I ran PET-OMAD-S calculations in UPET on 8 crystals with the rock-salt structure that contain selenium, and the table below collects their bulk modulus, elastic constant C11, transverse speed of sound and lattice parameter a.

| crystal | bulk modulus (GPa) | C11 (GPa) | transverse speed of sound (km/s) | a (Å) |
|---|---|---|---|---|
| LaSe | 85.54 | 181.05 | 1.69 | 6.0201 |
| CuSe | 109.41 | 195.24 | 1.78 | 5.0427 |
| SnSe | 56.88 | 137.38 | 1.90 | 5.9464 |
| YSe | 76.98 | 201.45 | 2.00 | 5.6896 |
| CdSe | 66.10 | 123.89 | 2.06 | 5.6305 |
| NiSe | 129.04 | 258.51 | 2.13 | 4.8970 |
| ScSe | 95.58 | 229.19 | 2.83 | 5.3960 |
| CaSe | 47.76 | 111.27 | 2.87 | 5.8678 |

For elastic constant C11, the range runs from 111.27 GPa for CaSe up to 258.51 GPa for NiSe. Crystals with a higher elastic constant C11 mostly have a higher bulk modulus as well, though not in every case. SnSe and CdSe do not fit the tendency. With 137.38 GPa against 123.89 GPa, SnSe has the higher elastic constant C11, while its bulk modulus of 56.88 GPa is lower than the 66.10 GPa of CdSe. The series ScSe 229.19 GPa, YSe 201.45 GPa, LaSe 181.05 GPa varies a single element down its group. The elastic constant C11 falls throughout.